Below are calculated values for 10 crystals of space group R-3m. The table gives the densities of states near the Fermi level, computed with revTPSS in VASP. The crystal structures were relaxed beforehand with another method, PBEsol. The mean atomic mass is not a result of the calculations. It follows from the formula.

```
crystal   DOS within 0.2 eV of the Fermi level (states/eV per atom)  mean atomic mass (u)
Hf2Ta3C5                                                       0.25                  96.0
HfNb3N4                                                        0.39                  64.2
AgBiTe2                                                        0.15                 143.0
CeZr                                                           2.22                 115.7
Al2Cu3                                                         0.29                  48.9
Si4C                                                           0.16                  24.9
Hf4WC5                                                         0.20                  95.8
ZrHfC2                                                         0.15                  73.4
Zr4C3N                                                         0.17                  51.9
In2TeS                                                         0.47                  97.3
```

No clear link between the mean atomic mass and the density of states near the Fermi level appears in these results. The 3 crystals that contain zirconium have a mean density of states near the Fermi level of 0.85 states/eV per atom. The others have a mean of 0.27 states/eV per atom.